### Density, mean nearest-neighbour distance and formation energy of crystals of space group P4/mmm that contain sulfur

This table gives density, mean nearest-neighbour distance and formation energy for 21 crystals of space group P4/mmm that contain sulfur. The values are not measured. They were calculated with PET-OMat-S, using UPET. The column with the mean atomic mass was not calculated. It is obtained from the formula of each crystal.

```json
[
  {"crystal": "Hg2TeS", "density (g/cm³)": 9.03, "mean nearest-neighbour distance (Å)": 2.922, "formation energy (eV/atom)": 0.076, "mean atomic mass (u)": 140.2},
  {"crystal": "HgSnTeS", "density (g/cm³)": 7.18, "mean nearest-neighbour distance (Å)": 2.834, "formation energy (eV/atom)": -0.109, "mean atomic mass (u)": 119.7},
  {"crystal": "SnPb3Te2S2", "density (g/cm³)": 7.07, "mean nearest-neighbour distance (Å)": 3.122, "formation energy (eV/atom)": -0.363, "mean atomic mass (u)": 132.5},
  {"crystal": "CdPbS2", "density (g/cm³)": 6.60, "mean nearest-neighbour distance (Å)": 2.887, "formation energy (eV/atom)": -0.464, "mean atomic mass (u)": 95.9},
  {"crystal": "SnPbSeS", "density (g/cm³)": 6.58, "mean nearest-neighbour distance (Å)": 3.016, "formation energy (eV/atom)": -0.482, "mean atomic mass (u)": 109.2},
  {"crystal": "ZnPbS2", "density (g/cm³)": 6.22, "mean nearest-neighbour distance (Å)": 2.808, "formation energy (eV/atom)": -0.322, "mean atomic mass (u)": 84.2},
  {"crystal": "Cd3SnTe2S2", "density (g/cm³)": 6.14, "mean nearest-neighbour distance (Å)": 2.879, "formation energy (eV/atom)": -0.317, "mean atomic mass (u)": 96.9},
  {"crystal": "AlTlSeS", "density (g/cm³)": 6.08, "mean nearest-neighbour distance (Å)": 2.799, "formation energy (eV/atom)": -0.241, "mean atomic mass (u)": 85.6},
  {"crystal": "Zn3InSe3S", "density (g/cm³)": 5.93, "mean nearest-neighbour distance (Å)": 2.693, "formation energy (eV/atom)": -0.412, "mean atomic mass (u)": 72.5},
  {"crystal": "Ge4TeSe2S", "density (g/cm³)": 5.41, "mean nearest-neighbour distance (Å)": 2.770, "formation energy (eV/atom)": -0.142, "mean atomic mass (u)": 76.0},
  {"crystal": "Zn4As2S", "density (g/cm³)": 5.29, "mean nearest-neighbour distance (Å)": 2.565, "formation energy (eV/atom)": 0.021, "mean atomic mass (u)": 63.3},
  {"crystal": "Ge2TeS", "density (g/cm³)": 5.27, "mean nearest-neighbour distance (Å)": 2.882, "formation energy (eV/atom)": -0.045, "mean atomic mass (u)": 76.2},
  {"crystal": "CsCu4S3", "density (g/cm³)": 5.26, "mean nearest-neighbour distance (Å)": 2.486, "formation energy (eV/atom)": -0.417, "mean atomic mass (u)": 60.4},
  {"crystal": "Ba2CeWS6", "density (g/cm³)": 5.03, "mean nearest-neighbour distance (Å)": 2.679, "formation energy (eV/atom)": -1.367, "mean atomic mass (u)": 79.1},
  {"crystal": "La2NiSiS6", "density (g/cm³)": 4.79, "mean nearest-neighbour distance (Å)": 2.458, "formation energy (eV/atom)": -1.106, "mean atomic mass (u)": 55.7},
  {"crystal": "MgZnSeS", "density (g/cm³)": 4.43, "mean nearest-neighbour distance (Å)": 2.642, "formation energy (eV/atom)": -0.879, "mean atomic mass (u)": 50.2},
  {"crystal": "ScCr2CuS4", "density (g/cm³)": 4.30, "mean nearest-neighbour distance (Å)": 2.346, "formation energy (eV/atom)": -0.612, "mean atomic mass (u)": 42.6},
  {"crystal": "NaSmS2", "density (g/cm³)": 4.27, "mean nearest-neighbour distance (Å)": 2.769, "formation energy (eV/atom)": -1.717, "mean atomic mass (u)": 59.4},
  {"crystal": "Al2TeS", "density (g/cm³)": 4.07, "mean nearest-neighbour distance (Å)": 2.791, "formation energy (eV/atom)": -0.248, "mean atomic mass (u)": 53.4},
  {"crystal": "Mg2SeS", "density (g/cm³)": 3.42, "mean nearest-neighbour distance (Å)": 2.684, "formation energy (eV/atom)": -1.311, "mean atomic mass (u)": 39.9},
  {"crystal": "Na4Cd2CS2", "density (g/cm³)": 3.37, "mean nearest-neighbour distance (Å)": 2.641, "formation energy (eV/atom)": -0.084, "mean atomic mass (u)": 43.7}
]
```

In general, the density is higher where the mean atomic mass is higher, although there are exceptions. Compare Ba2CeWS6 and Zn3InSe3S. Ba2CeWS6 has the higher mean atomic mass, 79.1 u against 72.5 u. Its density, however, is lower: 5.03 g/cm³ against 5.93 g/cm³. A larger volume per atom accounts for the lower density of Ba2CeWS6. Each atom of Ba2CeWS6 occupies 26.1 Å³, while each atom of Zn3InSe3S occupies 20.3 Å³. Density is mean atomic mass over volume per atom, so Ba2CeWS6 ends up less dense than Zn3InSe3S despite its heavier atoms. For the 4 crystals that contain tin, the mean density is 6.74 g/cm³, compared with 5.22 g/cm³ for the others. The highest density in the table belongs to Hg2TeS (9.03 g/cm³), and the lowest to Na4Cd2CS2 (3.37 g/cm³).